This section collects work function and maximum atomic spin moment for 6 films with (100) faces. The values are results of PBE calculations carried out with GPAW 26.7.0. The crystal structures used here had been relaxed beforehand with PBEsol.

| crystal | crystal structure | film | work function (eV) | max. spin moment of an atom (μB) |
|---|---|---|---|---|
| NiPd(100) | – | 13 Å, Pd at the surface | 5.05 | 0.893 |
| Co3Ag(100) | Pmmn | 4.1 Å | 4.70 | 1.823 |
| V2Mo3Si10(100) | – | 8 Å, V at the surface | 4.63 | 1.019 |
| Mn2RuGe(100) | Ama2 | 6.1 Å | 4.59 | 3.067 |
| MnAlGe(100) | P4/nmm | 9.6 Å | 4.54 | 2.537 |
| FeCo(100) | Cmmm | 6.9 Å | 3.34 | 2.858 |

When the crystals are compared pairwise, the one with the larger maximum atomic spin moment mostly has the smaller work function. An exception is found in Co3Ag(100) and V2Mo3Si10(100). The maximum atomic spin moment is 1.823 μB for Co3Ag(100) and 1.019 μB for V2Mo3Si10(100), so Co3Ag(100) has the larger maximum atomic spin moment, while its work function, 4.70 eV, is larger than that of V2Mo3Si10(100), 4.63 eV. The work function ranges from 3.34 eV for FeCo(100) to 5.05 eV for NiPd(100).